For 6 single layers, the following table gives the net spin moment per atom and work function as calculated with PBE in GPAW 26.7.0 with local orbitals.

| crystal | net moment per atom (μB) | work function (eV) |
|---|---|---|
| FeAsTe3 | 0.17 | 4.7 |
| ZrVSe4 | 0.19 | 5.4 |
| VSnSe4 | 0.15 | 5.4 |
| Zr2VSe6 | 0.13 | 5.5 |
| Hf2VSe6 | 0.13 | 5.5 |
| VSn2Se6 | 0.11 | 5.5 |

The work function and the net spin moment per atom largely run against each other: a larger work function usually comes with a smaller net spin moment per atom. ZrVSe4 and FeAsTe3 go against this tendency: ZrVSe4 has the larger work function (5.4 eV against 4.7 eV), yet its net spin moment per atom is larger (0.19 μB against 0.17 μB). The net spin moment per atom ranges from 0.11 μB for VSn2Se6 to 0.19 μB for ZrVSe4.